## Calculated volumes per atom for crystals of space group P-6m2

The 16 crystals of space group P-6m2 in this table are compared by volumes per atom. The calculations used PBE and were run in the unnamed plane-wave code. The mean atomic mass is obtained from the formula alone and is not an outcome of the calculations.

| crystal | mean atomic mass (u) | volume per atom (Å³) |
|---|---|---|
| C | 12.0 | 5.70 |
| Pd4B | 87.3 | 14.26 |
| CsTaS2 | 94.5 | 22.47 |
| AlCu2 | 51.4 | 13.20 |
| Co2Sn | 78.9 | 16.00 |
| Rh5Ir | 117.8 | 14.17 |
| B | 10.8 | 6.41 |
| AlSi2B | 23.5 | 13.51 |
| LiH5 | 2.0 | 4.99 |
| NaAl2 | 25.7 | 20.52 |
| Al2H5 | 8.4 | 11.47 |
| YPtS2 | 87.0 | 19.50 |
| Be8H | 8.1 | 7.56 |
| MoH3 | 24.7 | 6.95 |
| ScBe4Al2B3 | 16.7 | 12.81 |
| Ga3I2 | 92.6 | 45.55 |

The volume per atom ranges from 4.99 Å³ for LiH5 to 45.55 Å³ for Ga3I2. There is a general tendency for the volume per atom to be larger where the mean atomic mass is higher. Rh5Ir and NaAl2 run against this tendency. Although the mean atomic mass of Rh5Ir is higher, 117.8 u as against 25.7 u, its volume per atom (14.17 Å³) is smaller than that of NaAl2 (20.52 Å³). Among the 4 crystals that contain hydrogen, the volume per atom averages 7.74 Å³, and among the others it averages 17.01 Å³.